# Calculated electron affinity, ionisation energy and band gap for films with (11-20) faces

This brief covers 10 films with (11-20) faces. For each, it gives electron affinity, ionisation energy and band gap. The values come from PBE calculations run in VASP. The geometries are PBEsol-relaxed.

```
crystal            crystal structure    film  electron affinity (eV)  ionisation energy (eV)  band gap (eV)
Sc2O3(11-20)                     R3m  10.2 Å                   1.514                    5.25          3.734
Mg3P2(11-20)                   P-3m1  12.4 Å                   3.328                    4.29          0.960
AlH3(11-20)                     R-3c   4.4 Å                   3.344                    6.43          3.084
LiGaO2(11-20)                   R-3m   4.4 Å                   3.444                    5.46          2.019
Hf2NiPtGe2(11-20)                R3m   4.2 Å                   3.797                    4.05          0.254
Cd3TeSeS(11-20)                 P3m1   6.5 Å                   3.944                    5.52          1.573
CdHgSeS(11-20)                   R3m   8.5 Å                   4.517                    5.60          1.083
AlIn2As3(11-20)                 P3m1   6.3 Å                   4.633                    5.06          0.424
NiPtTe2(11-20)                   R3m   3.9 Å                   4.759                    4.98          0.220
ZnSiP2(11-20)                    R3m   7.6 Å                   4.761                    5.31          0.547
```

- The largest electron affinity belongs to ZnSiP2(11-20), at 4.761 eV. The smallest belongs to Sc2O3(11-20), at 1.514 eV.
- The trend is negative. A larger band gap usually comes with a smaller electron affinity.
- LiGaO2(11-20) and Mg3P2(11-20) form an exception. LiGaO2(11-20) has a larger band gap (2.019 eV against 0.960 eV). Its electron affinity is larger all the same (3.444 eV against 3.328 eV).